Using UPET 0.3.1, the volume per atom, density and formation energy of the 6 crystals that contain sodium collected in this table were computed with PET-OMAD-S. As for the mean atomic mass, it is fixed by the formula and does not depend on the calculations.

| crystal | volume per atom (Å³) | mean atomic mass (u) | density (g/cm³) | formation energy (eV/atom) |
|---|---|---|---|---|
| NaSr2CBr (P4mm) | 30.25 | 58.03 | 3.19 | -0.22 |
| NaYBi (I4/mmm) | 31.51 | 106.96 | 5.64 | -0.49 |
| Na2BeSnSe4 (I-42m) | 26.04 | 61.20 | 3.90 | -0.69 |
| CsK3Na4Se4 (P-43m) | 33.40 | 54.84 | 2.73 | -0.99 |
| Na3LiCl4 (Pm-3m) | 20.80 | 27.21 | 2.17 | -1.82 |
| NaLi3Cl4 (Pm-3m) | 17.95 | 23.20 | 2.15 | -1.83 |

Across the table, the density ranges from 2.15 g/cm³ for NaLi3Cl4 to 5.64 g/cm³ for NaYBi. The ranking by mean atomic mass is identical to the ranking by density for every crystal in the table.